Point defects in crystals that contain tellurium: outward shift of the neighbours and defect formation energy

For 9 point defects in crystals that contain tellurium we ran PET-OMat-S calculations in UPET. The table shows the resulting outward shift of the neighbours and defect formation energy.

\begin{tabular}{lrrrr}
\hline
crystal & crystal structure & defect & mean outward shift of neighbours (Å) & defect formation energy (eV) \\
\hline
CdHgTeSe & R3m & Te-on-Se antisite, cell of 28 atoms & 0.120 & 0.10 \\
Bi2Sb2Te5Se & – & Bi vacancy, sheet, cell of 19 atoms & 0.046 & 1.66 \\
Bi3SbTe6 & – & Te vacancy (site 5 of 6), sheet, cell of 19 atoms & -0.036 & 1.36 \\
Cd2HgTe2Se & P3m1 & Se vacancy, cell of 23 atoms & -0.040 & 2.43 \\
Pb4TeSeS2 & R3m & S vacancy (site 2 of 2), −2\% biaxial strain in the (0001) plane, cell of 31 atoms & -0.041 & 2.04 \\
PtTe2 & Pa-3 & Pt vacancy, cell of 23 atoms & -0.083 & 0.55 \\
Cd3TeSeS & Imm2 & S-on-Se antisite, cell of 30 atoms & -0.089 & 0.01 \\
Zn2CdTe2S & Cm & Te vacancy (next to 2 Cd and 2 Zn), cell of 35 atoms & -0.117 & 1.97 \\
Mg2CdHgTe4 & Cm & Hg vacancy, cell of 31 atoms & -0.215 & 1.94 \\
\hline
\end{tabular}

The Se vacancy in Cd2HgTe2Se comes out on top in defect formation energy, at 2.43 eV, while the S-on-Se antisite in Cd3TeSeS sits at the bottom with 0.01 eV. We do not see any clear link between outward shift of the neighbours and defect formation energy for these crystals.

The defect energies are for neutral defects, with atoms exchanged with the pure elements.